**Computed electron affinity, surface energy and minimum direct gap of films with (11-20) faces**

Calculations with Quantum ESPRESSO at the PBEsol level supply the electron affinity, surface energy and minimum direct gap of the 6 films with (11-20) faces assembled in the table.

| crystal | crystal structure | film | electron affinity (eV) | surface energy (J/m²) | minimum direct gap (eV) |
|---|---|---|---|---|---|
| AlGa2In2As5(11-20) | R3m | 8.3 Å | 4.02 | 0.58 | 1.13 |
| Ga2PN(11-20) | P3m1 | 7.0 Å | 4.25 | 0.42 | 1.09 |
| AlGa3AsP3(11-20) | R3m | 5.8 Å | 5.09 | 0.90 | 0.43 |
| Zn5TeSe2S2(11-20) | R3m | 4.0 Å | 3.12 | 0.29 | 2.65 |
| GaAs(11-20) | wurtzite | 10.0 Å | 3.92 | 0.60 | 1.29 |
| YAlO3(11-20) | P3m1 | 6.6 Å | 1.57 | 0.34 | 3.65 |

YAlO3(11-20) has the smallest electron affinity in the table, 1.57 eV, whereas that of AlGa3AsP3(11-20), 5.09 eV, is the largest. Without a single exception, the ranking by electron affinity reverses the ranking by minimum direct gap. For the 3 crystals that contain arsenic, the mean electron affinity comes to 4.34 eV, and for the remaining crystals to 2.98 eV.